With PBEsol in the unnamed plane-wave code, the density, minimum direct gap and lattice parameter a were calculated for 8 crystals with the half-Heusler structure. The results are listed in the table. The mean atomic mass was not calculated here. It is given by the chemical formula alone.

| crystal | mean atomic mass (u) | density (g/cm³) | minimum direct gap (eV) | a (Å) |
|---|---|---|---|---|
| LuNiSb | 118.47 | 10.01 | 1.3 | 6.18 |
| CeTeO | 94.57 | 6.47 | 0.8 | 6.63 |
| ScPdSb | 91.05 | 7.28 | 1.2 | 6.29 |
| CeSeO | 78.36 | 6.46 | 1.1 | 6.23 |
| CeSO | 62.73 | 5.73 | 1.3 | 6.02 |
| TiPdSi | 60.79 | 6.17 | 1.5 | 5.81 |
| LaOF | 57.97 | 6.26 | 4.9 | 5.69 |
| KNaSe | 47.02 | 2.47 | 2.1 | 7.24 |

At the top of the range in minimum direct gap stands LaOF, with 4.9 eV. At the bottom stands CeTeO, with 0.8 eV. In most cases, a higher mean atomic mass goes with a smaller minimum direct gap. Exceptions may occur. Against this tendency, the minimum direct gap of LuNiSb (1.3 eV) is larger than that of CeSeO (1.1 eV), although LuNiSb has a higher mean atomic mass (118.47 u against 78.36 u). A mean minimum direct gap of 1.1 eV is obtained for the 3 crystals that contain cerium. The remaining crystals give 2.2 eV. Consider CeSO 1.3 eV, CeSeO 1.1 eV, CeTeO 0.8 eV. One element is replaced by the next one down its group. The minimum direct gap falls every time.